For 8 crystals that contain scandium the table gives minimum direct gaps. The numbers were calculated with HSE06, run in VASP 6.6.1. The crystal structures were relaxed beforehand with PBE+D3(BJ), a different method from the one used here. The formula alone gives the mean atomic mass. It does not depend on the calculations.

```
crystal        structure  minimum direct gap (eV)  mean atomic mass (u)
ScB5N6               R32                    3.827                  15.3
ScAlO3              P3m1                    5.255                  24.0
ScInO3              P3m1                    2.449                  41.6
Sc2SeS2            P-3m1                    2.325                  46.6
ScTaCl8               P2                    3.240                  51.0
ScNbBr2N2           Pmm2                    1.780                  54.3
Sc2TeSe2             R3m                    1.799                  75.1
ScBi2SbTe4Se2         Pm                    1.135                 125.3
```

Looking at minimum direct gap, the range runs from 1.135 eV for ScBi2SbTe4Se2 up to 5.255 eV for ScAlO3. Mean atomic mass and minimum direct gap roughly move against each other: where the mean atomic mass is higher, the minimum direct gap is mostly smaller.

Compare ScAlO3 and ScB5N6. The mean atomic mass of ScAlO3 is higher (24.0 u against 15.3 u), but its minimum direct gap is larger (5.255 eV against 3.827 eV). Averaged over the 3 crystals that contain selenium, the minimum direct gap is 1.753 eV, against 3.310 eV for the rest.